We use the unnamed code to calculate, with r2SCAN, the change in volume per atom and distance to the site's neighbours of 7 germanium-doped crystals. The table collects the results.

| crystal | crystal structure | defect | change in volume (%) | mean distance to neighbours (Å) |
|---|---|---|---|---|
| Sn3N4 | P6_3/m | Ge-doped, cell of 28 atoms | 5.339 | 2.39 |
| AlGa2In2Sb5 | R3m | Ge-doped, cell of 40 atoms | 0.551 | 2.74 |
| ZnS | R3m | Ge-doped, cell of 40 atoms | 0.792 | 2.44 |
| Cs3Sb2Br9 | P-3m1 | Ge-doped, cell of 28 atoms | -2.806 | 2.71 |
| GaInAs2 | P3m1 | Ge-doped, cell of 32 atoms | -0.662 | 2.50 |
| TiFe4Si3 | P4/mmm | Ge-doped, cell of 32 atoms | 0.792 | 2.40 |
| Ca2AsH | P4/mmm | Ge-doped, cell of 32 atoms | 0.368 | 3.06 |

On the whole, the crystals with the larger distance to the site's neighbours have the smaller change in volume per atom. Ge-doped AlGa2In2Sb5 and Ge-doped GaInAs2 break the tendency. The distance to the site's neighbours is larger for Ge-doped AlGa2In2Sb5 (2.74 Å, against 2.50 Å), while the change in volume per atom is larger for Ge-doped AlGa2In2Sb5 (0.551 %, against -0.662 %). Another exception appears when we compare Ge-doped Ca2AsH with Ge-doped Cs3Sb2Br9. Although Ge-doped Ca2AsH shows the larger distance to the site's neighbours (3.06 Å against 2.71 Å for Ge-doped Cs3Sb2Br9), its change in volume per atom is larger, with 0.368 % against -2.806 %. We find the largest distance to the site's neighbours for Ge-doped Ca2AsH, at 3.06 Å, and the smallest distance to the site's neighbours for Ge-doped Sn3N4, at 2.39 Å. A similar distance to the site's neighbours does not guarantee a similar change in volume per atom: Ge-doped Sn3N4 and Ge-doped TiFe4Si3 give 2.39 Å and 2.40 Å, but 5.339 % and 0.792 %.